### Longitudinal speed of sound and basal-plane Drude plasma energy computed for a set of crystals that contain strontium

This table holds the longitudinal speed of sound and basal-plane Drude plasma energy for 8 crystals that contain strontium. None of it is measured: the numbers were computed with PBEsol, using the unnamed code.

<table>
<tr><th>crystal</th><th>longitudinal speed of sound (km/s)</th><th>basal-plane Drude plasma energy (eV)</th></tr>
<tr><td>SrGa2Ir3 (P6/mmm)</td><td>4.64</td><td>3.925</td></tr>
<tr><td>SrMgSi (P-6m2)</td><td>4.96</td><td>1.770</td></tr>
<tr><td>SrCdSi (P-6m2)</td><td>4.27</td><td>3.384</td></tr>
<tr><td>SrMgGe (P-6m2)</td><td>4.23</td><td>1.843</td></tr>
<tr><td>SrSi2 (CdI2 type)</td><td>5.52</td><td>3.730</td></tr>
<tr><td>Sr2NiCuAs2 (P-6m2)</td><td>4.65</td><td>4.028</td></tr>
<tr><td>SrPdGe3 (I4mm)</td><td>4.34</td><td>5.621</td></tr>
<tr><td>SrCdGe (P-6m2)</td><td>3.76</td><td>3.210</td></tr>
</table>

We see no clear connection between the basal-plane Drude plasma energy and the longitudinal speed of sound in these crystals. Of all the entries, SrSi2 has the highest longitudinal speed of sound, at 5.52 km/s, and SrCdGe has the lowest, at 3.76 km/s.